# Table of minimum direct gaps for crystals of space group C2 that contain oxygen

Calculated minimum direct gaps are given here for 8 crystals of space group C2 that contain oxygen. The method is HSE06, and the program is VASP. The crystal structures had been relaxed beforehand with r2SCAN. The column of mean atomic mass needs no calculation. The formula fixes it.

| crystal | minimum direct gap (eV) | mean atomic mass (u) |
|---|---|---|
| TiC3O8 | 4.220 | 17.66 |
| Na2BiSbO4 | 2.027 | 55.09 |
| La3Y3Ta2O14 | 5.377 | 57.70 |
| Cu5Ag3O4 | 1.655 | 58.78 |
| V2Pb3O8 | 4.053 | 65.50 |
| Nb2Pb3O8 | 4.622 | 71.95 |
| Ag2BiSbO4 | 2.058 | 76.31 |
| Ta2Pb3O8 | 4.315 | 85.50 |

Across this table, knowing the minimum direct gap of a crystal says little about its mean atomic mass. In the series V2Pb3O8 4.053 eV, Nb2Pb3O8 4.622 eV, Ta2Pb3O8 4.315 eV, one element moves down a group. The minimum direct gap follows no steady direction. The minimum direct gap ranges from 1.655 eV for Cu5Ag3O4 to 5.377 eV for La3Y3Ta2O14. Averaged over the 3 crystals that contain lead, the minimum direct gap is 4.330 eV. Averaged over the others, it is 3.067 eV.